This table collects calculated band gap on the k-point mesh and net spin moment per atom for 10 crystals that contain manganese, obtained with PBE+U in VASP. Zero stands for any gap under 0.1 eV.

| crystal | gap on the k-point mesh (eV) | net moment per atom (μB) |
|---|---|---|
| MnZn2Bi2O8 (P2_1/c) | 0.00 | 0.209 |
| Mn2GeO5 (Cmc2_1) | 0.00 | 1.000 |
| MgMnGeO5 (C2/c) | 0.92 | 0.375 |
| SrMn4Co3O12 (Im-3) | 0.00 | 1.050 |
| K3MnCu2F9 (P4/mmm) | 0.00 | 0.200 |
| MnGa2O5 (Cmcm) | 0.77 | 0.375 |
| RbKMn2F8 (C2/m) | 1.36 | 0.333 |
| Mn2SeO4 (Fddd) | 0.73 | 0.000 |
| SrMn2Al2O7 (C2/c) | 0.78 | 0.667 |
| Mn5InO7 (P6_3/mmc) | 0.00 | 0.000 |

The data give no sign of a clear connection between net spin moment per atom and band gap on the k-point mesh.